Crystals that contain copper: minimum optical phonon frequency, Poisson's ratio and transverse speed of sound

The table lists the minimum optical phonon frequency, Poisson's ratio and transverse speed of sound of 12 crystals that contain copper, calculated with PET-OMAD-S in UPET 0.3.1.

| crystal | min. optical phonon at Γ (cm⁻¹) | Poisson's ratio | transverse speed of sound (km/s) |
|---|---|---|---|
| Cu2O (Pn-3m) | 36 | 0.4844 | 0.8 |
| VCu3S4 (I-42m) | 68 | 0.4040 | 2.1 |
| AlCu2Ag (Pm) | 49 | 0.3826 | 2.0 |
| TiZnCuAgS4 (I-4) | 69 | 0.3811 | 2.1 |
| Al3Cu (R-3m) | 103 | 0.3634 | 2.5 |
| Al4CuIr (P4/mmm) | 105 | 0.3500 | 2.4 |
| Al5Cu (Pmmm) | 98 | 0.3448 | 2.9 |
| AlCuPt (Imm2) | 123 | 0.3426 | 2.3 |
| Al2NiCu (P4/mmm) | 151 | 0.3421 | 2.8 |
| NiCu2 (Immm) | 156 | 0.3417 | 2.5 |
| GaCu6Si (Pmm2) | 99 | 0.3340 | 2.5 |
| Al6CuRu5 (Cmmm) | 122 | 0.2700 | 3.6 |

The minimum optical phonon frequency mostly runs against the Poisson's ratio. A crystal whose Poisson's ratio is higher usually has a lower minimum optical phonon frequency. An exception appears with AlCuPt, whose Poisson's ratio of 0.3426 exceeds that of GaCu6Si (0.3340). Its minimum optical phonon frequency, 123 cm⁻¹, is nevertheless higher than that of GaCu6Si, 99 cm⁻¹. NiCu2 has the highest minimum optical phonon frequency, at 156 cm⁻¹. Cu2O has the lowest, at 36 cm⁻¹.